### Density and volume per atom of crystals that contain antimony

We calculated the density and volume per atom of 13 crystals that contain antimony with SCAN+rVV10, using VASP. The results are collected in the table. The mean atomic mass was not a result of the calculations. It follows from the formula.

```
crystal,structure,density (g/cm³),mean atomic mass (u),volume per atom (Å³)
Ca2MgSbN,P4/mmm,3.88,48,20.54
Ba2YSbO6,Fm-3m,6.50,58,14.85
Ba2LaSbO6,Fm-3m,6.52,63,16.07
Ba2LuSbO6,Fm-3m,7.65,67,14.48
GaInSbP,P3m1,5.19,84,26.96
ZnAlSbTe,R3m,4.96,85,28.57
BeSnSb2,I-42d,5.55,93,27.79
In4SbAs2P,P-42m,5.48,95,28.84
AlIn3Sb4,P3m1,5.40,107,33.01
In3AgSb2Te2,P-4m2,5.84,119,33.82
NiAuSnSb,P3m1,10.68,124,19.28
In2BiSb,P-4m2,6.46,140,36.02
BiSbTe3,P2/m,7.10,143,33.39
```

The volume per atom ranged from 14.48 Å³ for Ba2LuSbO6 to 36.02 Å³ for In2BiSb. Crystals with a higher mean atomic mass mostly had a larger volume per atom as well, though not in every case.

NiAuSnSb and ZnAlSbTe went against the tendency. The mean atomic mass was higher for NiAuSnSb (124 u) than for ZnAlSbTe (85 u), while the volume per atom of NiAuSnSb (19.28 Å³) was smaller than that of ZnAlSbTe (28.57 Å³). The trend also failed for Ba2LuSbO6 and Ca2MgSbN. Although Ba2LuSbO6 had a higher mean atomic mass than Ca2MgSbN (67 u vs. 48 u), the volume per atom of Ba2LuSbO6 (14.48 Å³) was smaller than that of Ca2MgSbN (20.54 Å³). The mean volume per atom was 15.13 Å³ among the 3 crystals that contain barium and 28.82 Å³ among the rest.